The following table covers 19 point defects in crystals that contain nitrogen. Their distance to the site's neighbours, density of states near the Fermi level and change in volume per atom are not measured values but results of PBEsol calculations that I carried out with VASP 6.6.1.

| crystal | crystal structure | defect | mean distance to neighbours (Å) | DOS within 0.4 eV of the Fermi level (states/eV per atom) | change in volume (%) |
|---|---|---|---|---|---|
| WMoN2 | P-6m2 | 11.1% Sn | 2.7888 | 0.41 | 7.251 |
| ThN | rock salt | Cl-doped, cell of 32 atoms | 2.7144 | 0.42 | 1.637 |
| W2Mo3N5 | P-6m2 | 20% P | 2.4488 | 0.57 | 7.305 |
| Zr2HfCN2 | P3m1 | 25% P | 2.4379 | 0.30 | 3.478 |
| Nb3CN2 | P-6m2 | Sb-doped, cell of 24 atoms | 2.3790 | 0.39 | 2.241 |
| TiMoN2 | P3m1 | Bi-doped, cell of 32 atoms | 2.3691 | 0.47 | 4.009 |
| Zr2HfN3 | Immm | 6.67% O | 2.3294 | 0.33 | 0.072 |
| Hf2CN | R-3m | 6.25% Zr, −0.5% biaxial strain in the (0001) plane | 2.3103 | 0.23 | 0.159 |
| ZrTiN2 | P4/mmm | Mn-doped, cell of 32 atoms | 2.2614 | 0.41 | 0.375 |
| TaWN2 | Pmm2 | 16.7% O | 2.2584 | 0.45 | 0.750 |
| Si3Pb3N8 | C2 | 12.5% S | 2.2546 | 0.20 | 10.540 |
| HfTiCN | R3m | 25% Zr | 2.2458 | 0.28 | 0.439 |
| HfTi3N4 | C2/m | 25% O | 2.2310 | 0.39 | 0.667 |
| Zr2Hf2TiN5 | R-3m | 16.7% Ta | 2.2255 | 0.35 | -0.894 |
| ZrHf4TiN6 | Cm | 25% Nb | 2.2247 | 0.34 | -1.415 |
| WN | WC type | Mo-doped, cell of 36 atoms | 2.2123 | 0.51 | -0.068 |
| Cr2Mo2CN3 | P3m1 | 25% W | 2.1423 | 0.52 | 0.367 |
| HfMoN2 | P-6m2 | 11.1% V | 2.1302 | 0.54 | -0.697 |
| Ti2N | I4_1/amd | O-doped, cell of 30 atoms | 2.0669 | 0.48 | -0.182 |

Where one crystal has a larger distance to the site's neighbours than another, its change in volume per atom is in most cases larger too. Compared with Si3Pb3N8 with 12.5% S, Cl-doped ThN has a larger distance to the site's neighbours, 2.7144 Å against 2.2546 Å. Its change in volume per atom, however, is smaller: 1.637 % for Cl-doped ThN and 10.540 % for Si3Pb3N8 with 12.5% S. Si3Pb3N8 with 12.5% S and HfTi3N4 with 25% O are almost alike in distance to the site's neighbours, at 2.2546 Å and 2.2310 Å, while their change in volume per atom differs clearly, being 10.540 % for Si3Pb3N8 with 12.5% S and 0.667 % for HfTi3N4 with 25% O. Of the crystals in the table, WMoN2 with 11.1% Sn has the largest distance to the site's neighbours (2.7888 Å) and O-doped Ti2N the smallest (2.0669 Å).